# Density and volume per atom in a set of crystals that contain phosphorus

For 10 crystals that contain phosphorus, I calculated density and volume per atom with PET-OMat-S in UPET, and the table collects them.

| crystal | structure | density (g/cm³) | volume per atom (Å³) |
|---|---|---|---|
| IrPbAsP | P3m1 | 8.5 | 24.724 |
| Na2TaNbP4 | C2/m | 4.7 | 19.461 |
| MnFeP | P4/nmm | 6.8 | 11.464 |
| TaNb3As2P2 | C2 | 8.2 | 16.963 |
| ZrHfCoP | P2_1/m | 9.1 | 16.426 |
| Ga5As4P | Imm2 | 4.9 | 23.191 |
| Ba2Cu2SbP | P-6m2 | 5.7 | 26.723 |
| AlGa3SbAsP2 | Cm | 4.3 | 23.663 |
| AlSbAsP | Pmn2_1 | 4.1 | 25.986 |
| AlGaPN | Pmn2_1 | 3.8 | 15.651 |

No clear trend links density to volume per atom in this set. Density is the mean atomic mass divided by the volume per atom. With mass in u and volume in Å³, multiplying by 1.6605 gives g/cm³. Averaged over the 3 crystals that contain aluminium, the density is 4.1 g/cm³, compared with 6.8 g/cm³ for the rest. The highest density in the table belongs to ZrHfCoP at 9.1 g/cm³, and the lowest to AlGaPN at 3.8 g/cm³.